Each row of the table is one of 10 point defects in crystals that contain selenium. The columns give the distance to the site's neighbours and change in volume per atom. All entries were obtained with LDA in CP2K 2026.2.

| crystal | crystal structure | defect | mean distance to neighbours (Å) | change in volume (%) |
|---|---|---|---|---|
| Sn2SeS3 | P3m1 | 8.33% I | 3.0000 | 5.3 |
| Sn3Te2Se | P-3m1 | Br-doped, cell of 24 atoms | 3.1091 | 2.1 |
| ZrSn4Se2S8 | P3m1 | 25% Bi | 2.7504 | 1.3 |
| TiMo3Te5Se3 | P3m1 | Br-doped, cell of 36 atoms | 2.6256 | 0.2 |
| Cd4Se3S | Pm | 16.7% As | 2.5602 | -0.4 |
| Se | P3_121 | 11.1% Cl | 2.7898 | -0.8 |
| Cd2SeS | R3m | 12.5% P | 2.4788 | -0.8 |
| Mo2Te2SeS | P3m1 | 12.5% Sb | 2.7537 | -0.8 |
| Mo2TeSeS2 | P3m1 | Cl-doped, cell of 24 atoms | 2.4993 | -0.9 |
| Mo4Se5S3 | P3m1 | 20% P | 2.4167 | -3.3 |

The distance to the site's neighbours and the change in volume per atom tend to rise together. This holds for most, though not necessarily all, entries. An exception appears with Se with 11.1% Cl and Br-doped TiMo3Te5Se3. With 2.7898 Å, Se with 11.1% Cl has the larger distance to the site's neighbours, while Br-doped TiMo3Te5Se3 has 2.6256 Å. The change in volume per atom of Se with 11.1% Cl, -0.8 %, is smaller than the 0.2 % of Br-doped TiMo3Te5Se3.